Below you find the density of states near the Fermi level, formation energy and mean nearest-neighbour distance of 16 crystals of three elements. None of these values were measured. They were calculated with PW91 in VASP.

```json
[
  {"crystal": "CdPbSe2 (P4/mmm)", "DOS within 0.2 eV of the Fermi level (states/eV per atom)": 0.17, "formation energy (eV/atom)": -0.50, "mean nearest-neighbour distance (Å)": 2.994},
  {"crystal": "HfSiSe4 (P-4m2)", "DOS within 0.2 eV of the Fermi level (states/eV per atom)": 0.17, "formation energy (eV/atom)": -0.49, "mean nearest-neighbour distance (Å)": 2.552},
  {"crystal": "Pd6Si2Ge (P-6)", "DOS within 0.2 eV of the Fermi level (states/eV per atom)": 0.25, "formation energy (eV/atom)": -0.63, "mean nearest-neighbour distance (Å)": 2.505},
  {"crystal": "MgAg4Ge (P-6m2)", "DOS within 0.2 eV of the Fermi level (states/eV per atom)": 0.29, "formation energy (eV/atom)": -0.03, "mean nearest-neighbour distance (Å)": 2.742},
  {"crystal": "ZrHf3N4 (Pm-3m)", "DOS within 0.2 eV of the Fermi level (states/eV per atom)": 0.33, "formation energy (eV/atom)": -1.80, "mean nearest-neighbour distance (Å)": 2.277},
  {"crystal": "GaInP2 (P4/mmm)", "DOS within 0.2 eV of the Fermi level (states/eV per atom)": 0.34, "formation energy (eV/atom)": 0.20, "mean nearest-neighbour distance (Å)": 2.627},
  {"crystal": "MoSiC2 (P6_3mc)", "DOS within 0.2 eV of the Fermi level (states/eV per atom)": 0.36, "formation energy (eV/atom)": 0.23, "mean nearest-neighbour distance (Å)": 1.938},
  {"crystal": "Ta2WN3 (P-6)", "DOS within 0.2 eV of the Fermi level (states/eV per atom)": 0.39, "formation energy (eV/atom)": -0.79, "mean nearest-neighbour distance (Å)": 2.083},
  {"crystal": "ScHgC2 (P4/nmm)", "DOS within 0.2 eV of the Fermi level (states/eV per atom)": 0.41, "formation energy (eV/atom)": 0.27, "mean nearest-neighbour distance (Å)": 1.842},
  {"crystal": "Ti2SiGe (Pmma)", "DOS within 0.2 eV of the Fermi level (states/eV per atom)": 0.46, "formation energy (eV/atom)": -0.40, "mean nearest-neighbour distance (Å)": 2.608},
  {"crystal": "WBiSb (Pmn2_1)", "DOS within 0.2 eV of the Fermi level (states/eV per atom)": 0.51, "formation energy (eV/atom)": 0.56, "mean nearest-neighbour distance (Å)": 2.735},
  {"crystal": "TaAl2Rh (P4/mmm)", "DOS within 0.2 eV of the Fermi level (states/eV per atom)": 0.54, "formation energy (eV/atom)": -0.47, "mean nearest-neighbour distance (Å)": 2.778},
  {"crystal": "Al6CoNi2 (I4/mmm)", "DOS within 0.2 eV of the Fermi level (states/eV per atom)": 0.55, "formation energy (eV/atom)": -0.44, "mean nearest-neighbour distance (Å)": 2.448},
  {"crystal": "TiAl2Rh (P4/mmm)", "DOS within 0.2 eV of the Fermi level (states/eV per atom)": 0.76, "formation energy (eV/atom)": -0.64, "mean nearest-neighbour distance (Å)": 2.767},
  {"crystal": "TaRu3W4 (P4/mmm)", "DOS within 0.2 eV of the Fermi level (states/eV per atom)": 0.92, "formation energy (eV/atom)": 0.07, "mean nearest-neighbour distance (Å)": 2.728},
  {"crystal": "ZnWF6 (R-3)", "DOS within 0.2 eV of the Fermi level (states/eV per atom)": 1.72, "formation energy (eV/atom)": -2.26, "mean nearest-neighbour distance (Å)": 1.994}
]
```

The density of states near the Fermi level and the mean nearest-neighbour distance do not follow each other in any clear way. Knowing one does not tell you the other in this table.